Outward shift of the neighbours and maximum shift of a host atom for a set of germanium vacancies

For 13 germanium vacancies, the outward shift of the neighbours and maximum shift of a host atom were calculated with r2SCAN, using the unnamed code, and are given below.

| crystal | crystal structure | defect | mean outward shift of neighbours (Å) | max. shift of a host atom (Å) |
|---|---|---|---|---|
| SiGe2Pb | Pmn2_1 | Ge vacancy (next to 1 Pb and 3 Si), cell of 31 atoms | -0.450 | 2.072 |
| Si5Ge2SnC4 | P3m1 | Ge vacancy (3-fold site), cell of 47 atoms | -0.443 | 0.481 |
| GePb3C2 | P3m1 | Ge vacancy, cell of 23 atoms | -0.344 | 0.715 |
| SiGe13 | R3m | Ge vacancy (site 4 of 13), cell of 41 atoms | -0.306 | 0.365 |
| Si11Ge3 | Cm | Ge vacancy (site 1 of 3), cell of 55 atoms | -0.293 | 0.446 |
| SiGe9 | R3m | Ge vacancy (site 6 of 9), cell of 29 atoms | -0.286 | 0.341 |
| SiGe | wurtzite | Ge vacancy, cell of 35 atoms | -0.190 | 0.264 |
| CdCu2GeSe4 | I-42m | Ge vacancy, cell of 31 atoms | -0.137 | 0.249 |
| Si4GeC3 | P-43m | Ge vacancy, cell of 63 atoms | -0.072 | 0.072 |
| TiGe2 | Fddd | Ge vacancy, cell of 35 atoms | -0.054 | 0.225 |
| Pt8Si5Ge3 | Pm | Ge vacancy (next to 2 Ge and 6 Pt), cell of 31 atoms | -0.025 | 0.187 |
| MoSiGe | I4mm | Ge vacancy, cell of 26 atoms | -0.008 | 0.166 |
| K2GeAs2 | Ibam | Ge vacancy, cell of 29 atoms | 0.062 | 0.178 |

No crystal in the table had a maximum shift of a host atom above that of the Ge vacancy in SiGe2Pb, which was 2.072 Å, or below that of the Ge vacancy in Si4GeC3, which was 0.072 Å. Crystals with a larger maximum shift of a host atom mostly had a smaller outward shift of the neighbours. The tendency did not hold for the Ge vacancy in Pt8Si5Ge3 and the Ge vacancy in Si4GeC3. The Ge vacancy in Pt8Si5Ge3 had a maximum shift of a host atom of 0.187 Å and an outward shift of the neighbours of -0.025 Å, while the Ge vacancy in Si4GeC3 had 0.072 Å and -0.072 Å, so the larger maximum shift of a host atom came with the larger outward shift of the neighbours.